The table lists the layer spacing and work function of 6 sheets that contain selenium, calculated with r2SCAN+rVV10 in VASP.

\begin{tabular}{lrrr}
\hline
crystal & form & layer spacing (Å) & work function (eV) \\
\hline
TaSe2 & turned 180°, Se over a hollow & 6.4286 & 5.608 \\
NbWSe2S2 & 2 layers & 6.2886 & 5.727 \\
ReMoSe4 & 2 layers & 6.5709 & 4.392 \\
ZrMoTe2Se2 & 2 layers & 7.2205 & 5.016 \\
TaWSeS3 & 2 layers & 6.4004 & 5.981 \\
ZrSnSe4 & 4 layers & 6.2394 & 6.124 \\
\hline
\end{tabular}

The layer spacing ranges from 6.2394 Å for ZrSnSe4 to 7.2205 Å for ZrMoTe2Se2. In most cases, a crystal with a larger work function has a smaller layer spacing. The tendency does not hold for ZrMoTe2Se2 and ReMoSe4: ZrMoTe2Se2 has the larger work function, 5.016 eV against 4.392 eV, but a larger layer spacing, 7.2205 Å against 6.5709 Å.